**Calculated work function, net spin moment per atom and density of states near the Fermi level of films that contain nickel**

For 8 films that contain nickel, the table gives work function, net spin moment per atom and density of states near the Fermi level. The values come from AM05 calculations run in SIESTA. Geometries come from a prior relaxation with PBE.

| crystal | crystal structure | film | work function (eV) | net moment per atom (μB) | DOS within 0.2 eV of the Fermi level (states/eV per atom) |
|---|---|---|---|---|---|
| Ni3Pd(111) | Cu3Au type | 6.3 Å | 4.856 | 0.635 | 2.08 |
| Fe2Ni2Pt(001) | – | 13 Å, Pt at the surface | 4.805 | 1.486 | 0.96 |
| Fe2NiRu(110) | P4/mmm | 6.3 Å | 4.696 | 1.779 | 1.71 |
| Fe2CoNi(110) | P4/mmm | 4.1 Å | 4.480 | 2.059 | 0.84 |
| FeNi2(110) | I4/mmm | 8.9 Å | 4.376 | 1.355 | 1.00 |
| Fe2Ni2Pd(001) | – | 13 Å, Pd at the surface | 4.341 | 1.466 | 0.95 |
| Fe3Ni2Sb10(001) | – | 8 Å, Ni at the surface | 4.289 | 0.250 | 0.92 |
| Fe2Ni3(001) | – | 13 Å, Ni at the surface | 4.121 | 1.498 | 1.00 |

Sorting the table by density of states near the Fermi level leaves the net spin moment per atom without any clear pattern. At the top of the range in net spin moment per atom stands Fe2CoNi(110) with 2.059 μB. At the bottom stands Fe3Ni2Sb10(001) with 0.250 μB.